## Results for crystals of three elements, band gaps

For 8 crystals of three elements, the band gaps were computed with HSE03 in VASP 6.6.1. The table shows them. These values rest on structures relaxed with PBEsol. Unlike the other columns, the mean atomic mass follows directly from the formula.

| crystal | structure | mean atomic mass (u) | band gap (eV) |
|---|---|---|---|
| LaAlO3 | P-6m2 | 43 | 2.74 |
| KHO | R3m | 19 | 5.04 |
| MgCdS2 | R3m | 50 | 2.80 |
| Li9BiSb2 | Immm | 43 | 0.97 |
| ScAlO3 | R3c | 24 | 6.39 |
| LiCoO2 | P6_3mc | 24 | 3.89 |
| Ti3Si3N8 | P-6 | 24 | 2.85 |
| Hf3WO8 | Pmmm | 71 | 0.00 |

The band gap and the mean atomic mass mostly run opposite: where the band gap is larger, the mean atomic mass tends to be lower. An exception is MgCdS2: its band gap is larger than that of Li9BiSb2 (2.80 eV against 0.97 eV), yet its mean atomic mass is higher (50 u against 43 u). ScAlO3 has the largest band gap in the table (6.39 eV). The smallest band gap belongs to Hf3WO8 (0.00 eV). With band gaps of 2.80 eV and 2.85 eV, MgCdS2 and Ti3Si3N8 are close in band gap, yet their mean atomic masses of 50 u and 24 u are not.